This table holds 11 crystals of four elements. The density and density of states near the Fermi level shown for each were calculated with PBEsol in Quantum ESPRESSO.

| crystal | density (g/cm³) | DOS within 0.2 eV of the Fermi level (states/eV per atom) |
|---|---|---|
| GaTlSeO (Pmm2) | 6.9 | 0.19 |
| TiTaAlC (P-3m1) | 8.0 | 0.27 |
| V2CoPtSi4 (Pm) | 7.5 | 0.50 |
| ZrMoCN (R3m) | 8.0 | 0.36 |
| ZrHfSiGe (Pmm2) | 8.6 | 0.41 |
| La2PtGeO6 (R-3) | 8.5 | 0.45 |
| CsScBr2Cl (P4/mmm) | 4.3 | 0.52 |
| La6InCdC2 (P4/mmm) | 6.5 | 1.00 |
| MgZr2IN3 (P4/mmm) | 5.9 | 0.22 |
| TaRuWMo (F-43m) | 15.2 | 0.74 |
| CuPbPF (P4/mmm) | 7.2 | 0.20 |

In this table, density of states near the Fermi level and density are not related in any clear way.

Calculations of this kind do not tell us whether all of these crystals can be made, and some of them exist only on paper.